## Defect formation energy and maximum shift of a host atom for a set of hydrogen interstitials

The values of defect formation energy and maximum shift of a host atom below were calculated, not measured. They cover 10 hydrogen interstitials and were obtained with SevenNet-l3i5 in SevenNet.

| crystal | crystal structure | defect | defect formation energy (eV) | max. shift of a host atom (Å) |
|---|---|---|---|---|
| ZrTiH2 | Pmmm | H interstitial, cell of 33 atoms | −0.7 | 0.1 |
| GaInO3 | R3c | H interstitial, cell of 41 atoms | 0.6 | 0.3 |
| PbClF | P4/nmm | H interstitial, cell of 25 atoms | 1.3 | 0.5 |
| Y2TeO6 | R-3 | H interstitial, cell of 37 atoms | −0.1 | 0.3 |
| RuSb2 | Pnnm | H interstitial, cell of 25 atoms | −0.1 | 0.1 |
| Zn2Cd3S5 | Cm | H interstitial, cell of 31 atoms | 0.8 | 0.4 |
| GaIn2N3 | Imm2 | H interstitial, cell of 31 atoms | 0.2 | 0.5 |
| GaIn6Sb | P-6m2 | H interstitial, cell of 25 atoms | 0.2 | 0.6 |
| B2AsP | P-4m2 | H interstitial, cell of 33 atoms | 0.9 | 0.4 |
| SrF2 | fluorite | H interstitial, cell of 25 atoms | 2.4 | 0.0 |

No clear pattern links the maximum shift of a host atom to the defect formation energy in this set.

All defects are treated as neutral. The energies refer to exchange of atoms with the pure elements.